Listed below are 8 crystals of three elements, each with its width of the top valence band, band gap and shortest interatomic distance as calculated with PBEsol in the unnamed code.

| crystal | structure | top valence band width (eV) | band gap (eV) | shortest distance (Å) |
|---|---|---|---|---|
| InHO2 | Pnnm | 0.5 | 2.0 | 1.22 |
| LaGaO3 | R-3c | 0.7 | 3.7 | 1.97 |
| SbSI | Pnma | 0.9 | 1.6 | 2.50 |
| NaOH | P2_1/m | 1.0 | 3.0 | 0.97 |
| PbBrF | PbFCl type | 1.3 | 2.5 | 2.52 |
| KNbO3 | P4mm | 1.4 | 1.6 | 1.86 |
| ZnGeP2 | chalcopyrite | 1.5 | 1.1 | 2.33 |
| Al3BC | P6_3/mmc | 2.1 | 0.4 | 2.00 |

Crystals with a larger width of the top valence band mostly have a smaller band gap. One exception is NaOH: its width of the top valence band is larger than that of InHO2 (1.0 eV against 0.5 eV), yet its band gap, 3.0 eV, is larger than that of InHO2, 2.0 eV. Among the 4 crystals that contain oxygen, the mean band gap is 2.6 eV, compared with 1.4 eV for the remaining ones.